**Crystals that contain sulfur and their effective electron mass, minimum direct gap and effective hole mass**

Below are 7 crystals that contain sulfur. Their effective electron mass, minimum direct gap and effective hole mass were calculated with PBE. The program was SIESTA. The structures used here come from an earlier relaxation with rev-vdW-DF2. Note the difference between the columns. The mean atomic mass follows from the formula, not from the calculations.

| crystal | mean atomic mass (u) | electron mass (mₑ) | minimum direct gap (eV) | hole mass (mₑ) |
|---|---|---|---|---|
| HfPtS4 (P2/m) | 83.64 | 0.4 | 0.9 | 0.61 |
| ZrPtS4 (P2/m) | 69.09 | 0.4 | 0.8 | 0.59 |
| HgSnS2 (R3m) | 95.86 | 0.2 | 1.0 | 0.76 |
| GeBiSb3S7 (P3m1) | 72.61 | 0.2 | 0.4 | 0.36 |
| Sn4SeS3 (Pm) | 81.25 | 0.2 | 0.9 | 0.45 |
| HgPbS2 (R3m) | 117.98 | 0.1 | 1.0 | 0.86 |
| MgHgS2 (R3m) | 72.25 | 0.1 | 0.8 | 0.60 |

The minimum direct gap and the effective hole mass tend to rise together. There may be exceptions. Not every pair follows the trend. For Sn4SeS3, the minimum direct gap is 0.9 eV and the effective hole mass is 0.45 mₑ. For MgHgS2, they are 0.8 eV and 0.60 mₑ. So Sn4SeS3 has the larger minimum direct gap but the smaller effective hole mass.